What follows is a table of density and mean nearest-neighbour distance for 11 crystals that contain tin, all of it calculated with GFN1-xTB in tblite 0.8.0.

| crystal | density (g/cm³) | mean nearest-neighbour distance (Å) |
|---|---|---|
| Si2Ge5Sn2Pb (C2) | 5.424 | 2.506 |
| Si3GeSn4 (Pm) | 4.845 | 2.525 |
| Si5Sn7 (Pm) | 4.830 | 2.547 |
| Si3Ge3Sn4 (R3m) | 4.799 | 2.545 |
| Si4Sn3C (Pmm2) | 4.716 | 2.259 |
| Si3Ge2Sn3 (R3m) | 4.596 | 2.518 |
| Si4Ge3Sn3 (Cm) | 4.447 | 2.492 |
| Si3Sn2 (Cm) | 4.140 | 2.474 |
| Si2GeSn (P-4m2) | 4.119 | 2.497 |
| Si7Sn (R3) | 3.186 | 2.433 |
| Si5Sn (C2/m) | 3.062 | 2.423 |

Of all the crystals in the table, Si2Ge5Sn2Pb has the highest density, 5.424 g/cm³. The lowest density, 3.062 g/cm³, belongs to Si5Sn. I see a general tendency for the density to be higher when the mean nearest-neighbour distance is larger. It is a tendency, not a law. The tendency does not hold for Si2GeSn compared with Si4Sn3C. Although the mean nearest-neighbour distance of Si2GeSn is larger (2.497 Å against 2.259 Å), its density, 4.119 g/cm³, is lower than the 4.716 g/cm³ of Si4Sn3C. Si3Ge3Sn4 and Si2Ge5Sn2Pb also go against the trend. With 2.545 Å, the mean nearest-neighbour distance of Si3Ge3Sn4 is larger than the 2.506 Å of Si2Ge5Sn2Pb, but its density is lower, at 4.799 g/cm³ compared with 5.424 g/cm³.